**Calculated density of states near the Fermi level, work function and mean nearest-neighbour distance for sheets that contain tantalum**

The following table holds calculated values of the density of states near the Fermi level, work function and mean nearest-neighbour distance for 11 sheets that contain tantalum. The calculations were done with LDA in SIESTA.

```
crystal,form,DOS within 0.2 eV of the Fermi level (states/eV per atom),work function (eV),mean nearest-neighbour distance (Å)
TaSbSe4,single layer,0.3,5.712,2.609
TaSnSe4,2 layers,0.4,5.619,2.587
TaSe2,3 layers,0.6,5.059,2.581
HfTaSn2S8,single layer,0.1,5.989,2.495
Ta2PbS6,single layer,0.3,6.118,2.494
TaSeS,single layer,0.8,5.987,2.491
Ta2SnS6,single layer,0.2,5.768,2.482
TaS2,"turned 180°, S over Ta",0.7,6.260,2.446
TaWS4,2 layers,0.3,5.933,2.411
TaMoS4,2 layers,0.4,6.159,2.406
Ta2PdS6,2 layers,0.1,5.831,2.383
```

Averaged over the 4 crystals that contain selenium, the density of states near the Fermi level comes to 0.5 states/eV per atom. The other crystals give a mean of 0.3 states/eV per atom. When the crystals are compared by density of states near the Fermi level and by mean nearest-neighbour distance, no clear connection between the two is found.